For 7 point defects in crystals that contain hafnium I ran PBE calculations in VASP 6.6.1 to get the maximum gap near the Fermi level and distance to the site's neighbours. The values are in the table.

| crystal | crystal structure | defect | max. gap near the Fermi level (eV) | mean distance to neighbours (Å) |
|---|---|---|---|---|
| Ba2HfS4 | I4/mmm | 10% La | 1.1 | 3.192 |
| HfS2 | – | I-doped, sheet, cell of 36 atoms | 1.3 | 3.037 |
| Ba2ZrHfO6 | Fm-3m | 25% V | 1.5 | 2.025 |
| Zr3Hf2O10 | I4/mmm | 5% N | 2.9 | 2.232 |
| ZrHfSi2O8 | I-4m2 | 12.5% N | 3.0 | 1.727 |
| HfSiO4 | P6_3mc | 25% In | 3.5 | 2.051 |
| ZrHf3O8 | P-4m2 | Ge-doped, cell of 24 atoms | 3.6 | 1.959 |

The distance to the site's neighbours runs from 1.727 Å for ZrHfSi2O8 with 12.5% N up to 3.192 Å for Ba2HfS4 with 10% La. The maximum gap near the Fermi level and the distance to the site's neighbours tend to move in opposite directions in this table, although a few rows break the pattern. One exception is Zr3Hf2O10 with 5% N: its maximum gap near the Fermi level is larger than that of Ba2ZrHfO6 with 25% V (2.9 eV against 1.5 eV), yet its distance to the site's neighbours is larger (2.232 Å against 2.025 Å). The 4 crystals that contain zirconium have a mean distance to the site's neighbours of 1.986 Å, the others one of 2.760 Å.